We report the maximum shift of a host atom, outward shift of the neighbours and defect formation energy of 13 point defects in crystals that contain indium, calculated at the MACE-MPA-0+D3(BJ) level with MACE.

<table>
<tr><th>crystal</th><th>crystal structure</th><th>defect</th><th>max. shift of a host atom (Å)</th><th>mean outward shift of neighbours (Å)</th><th>defect formation energy (eV)</th></tr>
<tr><td>Al3In2Sb3As2</td><td>Cm</td><td>Al-on-In antisite (next to 1 As and 3 Sb), cell of 30 atoms</td><td>0.16</td><td>-0.14</td><td>-0.2</td></tr>
<tr><td>GaIn4As5</td><td>R3m</td><td>Ga-on-In antisite (site 3 of 4), cell of 30 atoms</td><td>0.17</td><td>-0.13</td><td>-0.2</td></tr>
<tr><td>Al2GaInSb4</td><td>Pmm2</td><td>Sb vacancy (next to 2 Al and 2 In), cell of 31 atoms</td><td>0.83</td><td>-0.63</td><td>2.0</td></tr>
<tr><td>GaInTeSe</td><td>R3m</td><td>In vacancy, +1% biaxial strain in the (0001) plane, cell of 27 atoms</td><td>0.92</td><td>-0.57</td><td>2.0</td></tr>
<tr><td>GaIn3Se3S</td><td>P3m1</td><td>In vacancy (next to 1 In and 3 Se), cell of 31 atoms</td><td>1.20</td><td>-0.77</td><td>2.4</td></tr>
<tr><td>LiInO2</td><td>I4_1/amd</td><td>Li-on-In antisite, +1.2% biaxial strain in the (001) plane, cell of 32 atoms</td><td>0.27</td><td>-0.02</td><td>2.5</td></tr>
<tr><td>InS</td><td>P-6m2</td><td>In vacancy (site 1 of 2), cell of 31 atoms</td><td>1.51</td><td>-0.36</td><td>2.7</td></tr>
<tr><td>Sc3AlInN5</td><td>Cm</td><td>N vacancy (site 3 of 5), cell of 29 atoms</td><td>0.24</td><td>0.09</td><td>2.9</td></tr>
<tr><td>Ga3InS4</td><td>P3m1</td><td>Ga vacancy (site 2 of 3), cell of 31 atoms</td><td>1.49</td><td>0.19</td><td>3.0</td></tr>
<tr><td>AlGa2InO6</td><td>R3</td><td>In vacancy, cell of 39 atoms</td><td>0.27</td><td>0.06</td><td>7.8</td></tr>
<tr><td>MgAlInO4</td><td>Imma</td><td>In vacancy, cell of 27 atoms</td><td>0.07</td><td>0.06</td><td>8.0</td></tr>
<tr><td>Al3Ga2InN6</td><td>Pm</td><td>Al vacancy (site 2 of 3), cell of 23 atoms</td><td>0.22</td><td>0.17</td><td>9.3</td></tr>
<tr><td>TaInO4</td><td>P2/c</td><td>In vacancy, cell of 23 atoms</td><td>0.38</td><td>0.03</td><td>9.4</td></tr>
</table>

The 4 crystals that contain oxygen have a mean defect formation energy of 6.9 eV, the others 2.7 eV. In general, outward shift of the neighbours and defect formation energy rise together in this set. Compared with the In vacancy in TaInO4, the Ga vacancy in Ga3InS4 has a larger outward shift of the neighbours (0.19 Å versus 0.03 Å) and yet a lower defect formation energy (3.0 eV versus 9.4 eV). All defects are neutral, and their energies refer to atoms exchanged with the pure elements.